Films with (001) faces: density of states near the Fermi level, work function and surface energy

The workflow computed density of states near the Fermi level, work function and surface energy for 9 films with (001) faces. It used r2SCAN as the method and GPAW as the program. The results are collected in the following table.

```
crystal       crystal structure    film  DOS within 0.2 eV of the Fermi level (states/eV per atom)  work function (eV)  surface energy (J/m²)
TaAg(001)                P4/nmm   6.0 Å                                                      1.771                 4.8                   4.26
RhRu2(001)                 C2/m   6.1 Å                                                      1.347                 4.8                   2.57
Ti2AlCu(001)             P2_1/m   7.5 Å                                                      1.591                 4.1                   2.56
TiIrSi2(001)             P2_1/m   6.0 Å                                                      0.769                 5.0                   1.95
HfN(001)              rock salt   9.0 Å                                                      0.449                 2.2                   1.71
Cu5Pt(001)                 P2/m  18.7 Å                                                      0.335                 4.9                   1.69
Ti3CN2(001)              I4/mmm  12.7 Å                                                      0.352                 2.9                   1.29
PdAs2(001)                 Pa-3  12.0 Å                                                      0.255                 5.1                   0.88
PdF2(001)                rutile   8.7 Å                                                      0.709                 5.4                   0.62
```

Sorting by surface energy gives a rough picture of the density of states near the Fermi level. Crystals with a higher surface energy mostly also have a higher density of states near the Fermi level. Compare Cu5Pt(001) with PdF2(001). The surface energy is 1.69 J/m² for Cu5Pt(001) and 0.62 J/m² for PdF2(001), so it is higher for Cu5Pt(001). The density of states near the Fermi level is 0.335 states/eV per atom for Cu5Pt(001) and 0.709 states/eV per atom for PdF2(001), which is lower for Cu5Pt(001). The surface energy is highest for TaAg(001) (4.26 J/m²) and lowest for PdF2(001) (0.62 J/m²).